Calculated values of band gaps for 17 crystals that contain sodium follow. Method: HSE06, program: VASP. The crystal structures had been relaxed with PBEsol before these calculations. The column of mean atomic mass was taken from the formulas, not computed.

| crystal | structure | mean atomic mass (u) | band gap (eV) |
|---|---|---|---|
| NaLiSi4N6 | Cm | 18.86 | 6.063 |
| Cs2NaYBr6 | Fm-3m | 85.71 | 5.526 |
| Na8TiSiO8 | P1 | 21.55 | 4.871 |
| NaH | P6_3/mmc | 12.00 | 4.294 |
| NaTaO3 | R3c | 50.39 | 4.228 |
| Cs3NaI4 | Pm-3m | 116.17 | 4.190 |
| Na2S | antifluorite | 26.01 | 3.539 |
| NaPO2 | Imm2 | 21.49 | 3.240 |
| NaZr2BiO6 | P4/mmm | 51.04 | 3.213 |
| Na8Se3S | Pm-3m | 37.74 | 3.141 |
| RbNaO | P4/nmm | 41.49 | 2.027 |
| NaS | P-62m | 27.52 | 1.930 |
| NaCuS | P4/nmm | 39.53 | 1.663 |
| NaLi2S3 | Amm2 | 22.18 | 1.236 |
| NaAs | P2_12_12_1 | 48.96 | 1.180 |
| NaNbS3 | Amm2 | 42.42 | 0.167 |
| Na2NiO2 | P-3m1 | 27.33 | 0.000 |

NaLiSi4N6 has the largest band gap in the table, 6.063 eV, and Na2NiO2 the smallest, 0.000 eV. In this set, mean atomic mass shows no clear dependence on band gap. A pair close in band gap is NaTaO3 and Cs3NaI4 (4.228 eV, 4.190 eV). Their mean atomic masses are 50.39 u and 116.17 u. Averaged over the 6 crystals that contain sulfur, the band gap is 1.946 eV. The remaining entries average 3.530 eV.